Listing of volume per atom and density for crystals of space group P-6m2 that contain nickel

All values below come from PBE calculations in VASP and give the volume per atom and density of 10 crystals of space group P-6m2 that contain nickel.

| crystal | volume per atom (Å³) | density (g/cm³) |
|---|---|---|
| Al5Ni | 15.24 | 3.5 |
| Al4Ni | 14.97 | 3.7 |
| TiNiS2 | 14.42 | 4.9 |
| Ni3Si | 13.90 | 6.1 |
| AlNi2 | 12.42 | 6.4 |
| AlNi3 | 11.64 | 7.2 |
| AlNi4 | 11.52 | 7.5 |
| Ni5Cu | 11.08 | 8.9 |
| Ni2Cu | 11.23 | 8.9 |
| Ni3Cu | 11.15 | 8.9 |

Across the table, densities and volumes per atom mostly move in opposite directions. Crystals that contain copper (3 in the table) average 11.15 Å³ in volume per atom, against 13.44 Å³ for the others.